The table lists 12 crystals with the cubic perovskite structure that contain oxygen with their lattice parameter a and degree of spin polarisation near the Fermi level. We calculate all values with PBE in Quantum ESPRESSO 7.5.

| crystal | a (Å) | degree of spin polarisation (%) |
|---|---|---|
| LaMnO3 | 3.9025 | 22.83 |
| LaFeO3 | 3.8753 | 52.22 |
| SrVO3 | 3.8603 | 15.06 |
| SrFeO3 | 3.8501 | 23.68 |
| LaCoO3 | 3.8400 | 79.49 |
| SrCoO3 | 3.8302 | 73.70 |
| YVO3 | 3.8232 | 45.23 |
| CaVO3 | 3.7961 | 17.01 |
| InFeO3 | 3.7930 | 48.37 |
| YFeO3 | 3.7712 | 66.84 |
| GaFeO3 | 3.7326 | 10.38 |
| MgCrO3 | 3.7262 | 96.02 |

In this table the lattice parameter a and the degree of spin polarisation near the Fermi level show no clear relation. The lattice parameter a of LaMnO3 is 3.9025 Å. This is the largest value here. The smallest value belongs to MgCrO3, at 3.7262 Å.